Below you will find density, formation energy and mean nearest-neighbour distance of 10 crystals that contain scandium. The numbers come from LDA calculations run in SIESTA. Unlike the other columns, mean atomic mass follows from the chemical formula alone.

| crystal | structure | density (g/cm³) | formation energy (eV/atom) | mean nearest-neighbour distance (Å) | mean atomic mass (u) |
|---|---|---|---|---|---|
| NaScZn4As4 | P2/m | 5.64 | −0.438 | 2.528 | 62.9 |
| Sc2SnTe4 | R-3m | 5.90 | −0.924 | 2.910 | 102.7 |
| ScNbAs2 | P-6m2 | 6.55 | −1.010 | 2.612 | 71.9 |
| ScAlIn2N4 | R3m | 6.76 | −1.104 | 2.197 | 44.7 |
| ScSbS3 | C2/m | 4.32 | −1.174 | 2.560 | 52.6 |
| MgScSe2I | I-4m2 | 4.20 | −1.378 | 2.622 | 70.8 |
| ScGaN2 | P-3m1 | 5.87 | −1.559 | 2.154 | 35.7 |
| Sc2AlGa2N5 | R3m | 5.58 | −1.563 | 2.115 | 32.6 |
| Sc2InN3 | P2_1/m | 5.98 | −1.756 | 2.207 | 41.1 |
| Sc4AlInN6 | Cmmm | 5.20 | −1.961 | 2.149 | 33.8 |

In most cases a higher mean atomic mass goes along with a larger mean nearest-neighbour distance. NaScZn4As4 goes against this: its mean atomic mass is higher than that of ScSbS3 (62.9 u against 52.6 u), yet its mean nearest-neighbour distance is smaller (2.528 Å against 2.560 Å). The mean nearest-neighbour distance is largest for Sc2SnTe4, at 2.910 Å, and smallest for Sc2AlGa2N5, at 2.115 Å.